Crystals that contain cobalt: volume per atom and Fermi velocity

Here are 10 crystals that contain cobalt with their volume per atom and Fermi velocity. The values were calculated with PBEsol, using VASP 6.6.1.

```
crystal             volume per atom (Å³)  mean Fermi velocity (×10⁵ m/s)
CoPdSi2 (P4/mmm)                    12.1                             4.4
Co3Au (Cu3Au type)                  12.1                             3.5
CoNiCu2 (P3m1)                      10.8                             3.2
Co3Pd (R-3m)                        11.6                             2.9
Ti2CoMo (P4/mmm)                    14.0                             2.8
Co2CuW (P3m1)                       12.3                             2.7
CoW2Mo (Heusler)                    14.3                             2.5
Co2NiCu (P4/mmm)                    10.6                             2.5
TiGaFeCo (F-43m)                    11.8                             2.4
TiCo2Ag (Pmm2)                      13.1                             2.3
```

CoW2Mo has the largest volume per atom in the table, at 14.3 Å³. The smallest volume per atom belongs to Co2NiCu, at 10.6 Å³. There is no clear pattern linking the Fermi velocity to the volume per atom in these data. Averaged over the 3 crystals that contain copper, the volume per atom is 11.2 Å³. For the remaining crystals the mean is 12.7 Å³.